### Data set of change in volume per atom, distance to the site's neighbours and substitution energy for sulfur-doped crystals that contain selenium

This data set lists the change in volume per atom, distance to the site's neighbours and substitution energy of 9 sulfur-doped crystals that contain selenium, all calculated with PET-OMat-S in UPET 0.3.1.

```
crystal      crystal structure                     defect  change in volume (%)  mean distance to neighbours (Å)  substitution energy (eV)
Ag4TeSe5                  I4/m  S-doped, cell of 30 atoms                 0.195                            2.768                      0.08
Nb4VSe8               P6_3/mmc  S-doped, cell of 26 atoms                -0.418                            2.466                     -0.34
MgSe                 rock salt  S-doped, cell of 54 atoms                -0.521                            2.682                     -0.30
CdCuAgSnSe4                I-4  S-doped, cell of 40 atoms                -0.731                            2.486                     -0.04
Mg2GaCuSe4               I-42m  S-doped, cell of 40 atoms                -0.799                            2.408                     -0.24
LaCuSeO                 P4/nmm  S-doped, cell of 32 atoms                -0.835                            2.389                     -0.15
ZnCd3Se4                 P-43m  S-doped, cell of 32 atoms                -0.862                            2.543                     -0.05
Na2Ga2Se3                 C2/m  S-doped, cell of 28 atoms                -1.067                            2.372                     -0.13
CuBSe2                   I-42d  S-doped, cell of 32 atoms                -1.199                            1.961                     -0.41
```

The change in volume per atom and the distance to the site's neighbours tend to go together in this table: a larger change in volume per atom usually comes with a larger distance to the site's neighbours. S-doped Nb4VSe8 and S-doped ZnCd3Se4 go against this tendency. The change in volume per atom of S-doped Nb4VSe8 (-0.418 %) is larger than that of S-doped ZnCd3Se4 (-0.862 %), yet its distance to the site's neighbours (2.466 Å) is smaller than the distance to the site's neighbours of S-doped ZnCd3Se4 (2.543 Å). Of all crystals in the table, S-doped Ag4TeSe5 has the largest distance to the site's neighbours (2.768 Å) and S-doped CuBSe2 the smallest (1.961 Å). The energies listed are for neutral defects. Atoms added or removed are exchanged with the pure elements.